## Calculated maximum atomic spin moment and gap between filled and empty levels of point defects in crystals that contain magnesium

For 14 point defects in crystals that contain magnesium, we calculated the maximum atomic spin moment and gap between filled and empty levels using LDA as implemented in CP2K 2026.2, and the results are collected here. The geometries used here come from earlier relaxations with r2SCAN.

| crystal | crystal structure | defect | max. spin moment of an atom (μB) | gap between filled and empty levels (eV) |
|---|---|---|---|---|
| MgGeAs2 | I-42d | Co-doped, cell of 40 atoms | 0.9 | 0.0 |
| MgSiN2 | Pna2_1 | B-doped, cell of 32 atoms | 0.3 | 0.0 |
| MgMnCr4Se8 | F-43m | Cr vacancy, cell of 27 atoms | 4.5 | 0.0 |
| MgSe | R3m | P-doped, cell of 24 atoms | 0.6 | 0.0 |
| MgCdS2 | P3m1 | As-doped, cell of 36 atoms | 0.5 | 0.0 |
| Mg2CdSe2S | Cmc2_1 | 25% As | 0.7 | 0.0 |
| MgZn3O4 | Pmc2_1 | 6.25% N | 0.7 | 0.0 |
| Mg2GeO4 | spinel | P-doped, cell of 56 atoms | 0.8 | 0.0 |
| Mg6NiO8 | Fm-3m | Mg interstitial, cell of 31 atoms | 0.8 | 0.1 |
| Mg5ZnO6 | C2/m | 10% Cu | 0.6 | 0.2 |
| MgZnO2 | Cm | Mn-doped, cell of 36 atoms | 4.7 | 0.2 |
| MgV2O6 | C2/m | O vacancy (2-fold site), cell of 26 atoms | 1.9 | 0.3 |
| MgMoO4 | C2/m | Cu-doped, cell of 24 atoms | 0.6 | 0.4 |
| Mg2As2O7 | C2/m | H interstitial, cell of 34 atoms | 0.5 | 1.0 |

The maximum atomic spin moment ranges from 0.3 μB for B-doped MgSiN2 to 4.7 μB for Mn-doped MgZnO2. Here the maximum atomic spin moment and the gap between filled and empty levels appear largely unrelated.